Using Quantum ESPRESSO at the PBE level, we have calculated the mean nearest-neighbour distance, density of states near the Fermi level and surface energy of 13 films that contain copper, and the table below sets them side by side.

```
crystal         crystal structure    film  mean nearest-neighbour distance (Å)  DOS within 0.2 eV of the Fermi level (states/eV per atom)  surface energy (J/m²)
NiCu5(010)                   C2/m   7.2 Å                               2.4957                                                       0.44                    1.6
CoCu(10-10)                 P-3m1   8.7 Å                               2.4543                                                       0.71                    1.8
Zn3Cu(0001)              P6_3/mmc   8.6 Å                               2.6606                                                       0.27                    0.8
TiCu(110)                  P4/nmm   6.6 Å                               2.5576                                                       1.00                    1.8
FeCu3(110)                 P4/mmm   5.4 Å                               2.5090                                                       0.73                    1.7
CuRu3(11-20)                P-6m2   4.1 Å                               2.4780                                                       1.52                    2.7
CuPt(11-20)               WC type   8.2 Å                               2.5881                                                       0.84                    1.8
CuS(001)                     Cmcm  21.9 Å                               2.2131                                                       0.25                    0.6
YCu(110)                CsCl type   9.8 Å                               2.8562                                                       0.85                    1.1
Al3Cu2(10-10)               P-3m1  10.8 Å                               2.4751                                                       0.37                    1.4
BaNiCuAs2(100)              I-4m2   4.2 Å                               2.4931                                                       0.59                    0.6
MnAl2Cu(110)               P4/mmm   8.0 Å                               2.5673                                                       0.56                    1.5
CuAu(110)                  P4/mmm  10.1 Å                               2.7082                                                       0.30                    1.1
```

The density of states near the Fermi level is highest for CuRu3(11-20), where it reaches 1.52 states/eV per atom, and lowest for CuS(001), where it comes to 0.25 states/eV per atom. On the whole, crystals with a higher density of states near the Fermi level also tend to have a higher surface energy, although the trend is not without exceptions. The tendency does not hold for YCu(110) and NiCu5(010). With a higher density of states near the Fermi level (0.85 states/eV per atom against 0.44 states/eV per atom), YCu(110) still has a lower surface energy (1.1 J/m² against 1.6 J/m²). The crystals BaNiCuAs2(100) and Al3Cu2(10-10) also go against the tendency. With 0.59 states/eV per atom against 0.37 states/eV per atom, BaNiCuAs2(100) has the higher density of states near the Fermi level of the two, but its surface energy (0.6 J/m²) is lower than the 1.4 J/m² of Al3Cu2(10-10).